Crystals of four elements compared by mean nearest-neighbour distance and minimum direct gap

Calculated with r2SCAN in the unnamed code, the mean nearest-neighbour distance and minimum direct gap of 17 crystals of four elements are collected in the table below.

```
crystal	mean nearest-neighbour distance (Å)	minimum direct gap (eV)
K2Li2AsBr (R3m)	2.89	0.684
Mg4Cu4AsP3 (P-43m)	2.52	0.868
CaAlGaSe4 (I-4)	2.47	3.053
ZrTiCo2As2 (P-4m2)	2.45	1.490
Zn3Hg2SeS4 (I-4m2)	2.42	0.709
ScGa2InS6 (Imm2)	2.40	0.564
Ba3TiSn2O9 (P-3m1)	2.19	3.546
K4TaSbO6 (P3)	2.18	3.647
Sr2ScBiO6 (R-3)	2.18	2.715
ZrPbBi2O6 (Pmm2)	2.14	1.532
Sr4VAlO8 (C2/m)	2.07	1.539
LaGa2BiO6 (I-42m)	2.07	3.064
Ba2Al3InO8 (P3)	1.92	3.582
ZrHfGe2O8 (C222)	1.92	3.678
ScAl2InO6 (Cm)	1.92	4.022
CuPbAsO4 (P-1)	1.81	2.315
ScGaP2O8 (P-4)	1.59	5.718
```

As a general tendency, a larger mean nearest-neighbour distance goes with a smaller minimum direct gap in this table. Compare K4TaSbO6 with CuPbAsO4. The mean nearest-neighbour distance of K4TaSbO6 is larger (2.18 Å against 1.81 Å), yet its minimum direct gap (3.647 eV) is larger than that of CuPbAsO4 (2.315 eV). Similar mean nearest-neighbour distance does not guarantee similar minimum direct gap: K4TaSbO6 (2.18 Å, 3.647 eV) and ZrPbBi2O6 (2.14 Å, 1.532 eV) are a case in point. At the top of the mean nearest-neighbour distance range sits K2Li2AsBr with 2.89 Å. At the bottom is ScGaP2O8 with 1.59 Å.